For 11 crystals that contain calcium, the band gap and effective electron mass below were computed with PBE using CP2K. The crystal structures were relaxed beforehand with PBEsol. The mean atomic mass is not a calculated result but follows from the formula.

| crystal | mean atomic mass (u) | band gap (eV) | electron mass (mₑ) |
|---|---|---|---|
| Ca2ZrTiO6 (P4mm) | 31.52 | 3.07 | 0.79 |
| CaAlInO4 (R3m) | 35.13 | 2.23 | 0.33 |
| CaLi2Ta2O7 (I4/mmm) | 43.99 | 2.19 | 0.44 |
| CaSn2PbO6 (P4mm) | 58.07 | 1.17 | 0.25 |
| CaZr2PbO6 (P4mm) | 52.57 | 2.91 | 0.49 |
| SrCa3O4 (R-3m) | 33.98 | 3.47 | 0.54 |
| Ca2TiMnO6 (Fm-3m) | 27.90 | 1.05 | 0.52 |
| Sr2Ca2SiGe (Pmn2_1) | 59.35 | 0.39 | 0.19 |
| CaHf2PbO6 (Amm2) | 70.03 | 3.23 | 0.72 |
| Ca2TeO5 (C2/c) | 35.97 | 2.49 | 0.47 |
| Sr3CaS4 (Pm-3m) | 53.90 | 2.34 | 0.40 |

The effective electron mass is largest for Ca2ZrTiO6, at 0.79 mₑ, and smallest for Sr2Ca2SiGe, at 0.19 mₑ. The band gap mostly rises with the effective electron mass: a larger effective electron mass tends to come with a larger band gap. Ca2TiMnO6 goes against this: its effective electron mass is larger than that of Sr3CaS4 (0.52 mₑ against 0.40 mₑ), yet its band gap is smaller (1.05 eV against 2.34 eV).